# Results for crystals of three elements: volume per atom, transverse speed of sound and heat capacity at 300 K

Below are 19 crystals of three elements with their volume per atom, transverse speed of sound and heat capacity at 300 K, as calculated in UPET with PET-OMAD-S.

\begin{tabular}{lrrrr}
\hline
crystal & structure & volume per atom (Å³) & transverse speed of sound (km/s) & isobaric heat capacity at 300 K (J/(K·mol of atoms)) \\
\hline
Ag2HgI4 & P-42m & 36.5 & 0.91 & 24.7 \\
K2HgO2 & I4/mmm & 21.0 & 1.73 & 23.3 \\
Na4IBr3 & Pm-3m & 28.0 & 1.81 & 25.9 \\
Ba3SrF8 & Pm-3m & 18.5 & 2.22 & 24.0 \\
Li9BiSb2 & Immm & 17.5 & 2.29 & 23.3 \\
ZrPdGe & half-Heusler & 18.8 & 2.38 & 23.8 \\
YScSb2 & P4/mmm & 26.7 & 2.44 & 24.5 \\
Ba3SrS4 & Pm-3m & 30.7 & 2.46 & 24.5 \\
ZrCdO3 & R-3 & 13.1 & 2.64 & 20.6 \\
Ti2AlRu & P4/mmm & 14.9 & 2.84 & 23.1 \\
GaIn3N4 & P-4m2 & 14.4 & 2.91 & 19.4 \\
Mg8Ge3Pb & Pm-3m & 22.7 & 2.91 & 23.9 \\
LaRu2Si2 & I4/mmm & 17.4 & 2.92 & 22.5 \\
CaCrO4 & I4\_1/amd & 13.5 & 3.13 & 18.6 \\
Hf2TiC3 & Immm & 11.5 & 3.89 & 18.9 \\
TaVN2 & P-6m2 & 9.6 & 4.38 & 18.3 \\
ZrTiN2 & P4/mmm & 10.7 & 4.72 & 19.5 \\
Ti4C3N & Pm-3m & 9.7 & 5.70 & 17.5 \\
MgTi3B8 & P6/mmm & 8.6 & 7.30 & 15.1 \\
\hline
\end{tabular}

On the whole, the heat capacity at 300 K and the volume per atom go up together: a higher heat capacity at 300 K tends to come with a larger volume per atom. ZrTiN2 and CaCrO4 go the other way. Although the heat capacity at 300 K of ZrTiN2 (19.5 J/(K·mol of atoms)) is higher than that of CaCrO4 (18.6 J/(K·mol of atoms)), the volume per atom of ZrTiN2 (10.7 Å³) is smaller than that of CaCrO4 (13.5 Å³).

Crystals that contain titanium (5 of them) have a mean volume per atom of 11.1 Å³, compared with 20.6 Å³ for the others. The volume per atom ranges from 8.6 Å³ for MgTi3B8 up to 36.5 Å³ for Ag2HgI4.